### Debye temperature, lattice parameter c, mean nearest-neighbour distance and Poisson's ratio, crystals of the NiAs type

This table gives 6 crystals of the NiAs type with their Debye temperature, lattice parameter c, mean nearest-neighbour distance and Poisson's ratio, calculated in SIESTA 5.4.2 with PBE.

| crystal | elastic Debye temperature (K) | c (Å) | mean nearest-neighbour distance (Å) | Poisson's ratio |
|---|---|---|---|---|
| TiN | 812.0 | 5.14 | 2.13 | 0.2769 |
| NiS | 287.9 | 5.24 | 2.38 | 0.4207 |
| ScN | 731.2 | 5.45 | 2.26 | 0.2608 |
| HfN | 484.2 | 5.47 | 2.28 | 0.2524 |
| ZrN | 643.8 | 5.51 | 2.30 | 0.2518 |
| NbP | 537.9 | 6.72 | 2.55 | 0.2559 |

The mean nearest-neighbour distance of NbP, 2.55 Å, is the largest in the table. That of TiN, 2.13 Å, is the smallest. Crystals with a higher Debye temperature mostly have a smaller mean nearest-neighbour distance, with some exceptions. Compare ZrN and HfN. ZrN has a higher Debye temperature (643.8 K vs 484.2 K), but its mean nearest-neighbour distance is larger: 2.30 Å vs 2.28 Å. Replacing one element by the next of its group, going down, moves mean nearest-neighbour distance up at some steps and down at others: TiN 2.13 Å, ZrN 2.30 Å, HfN 2.28 Å.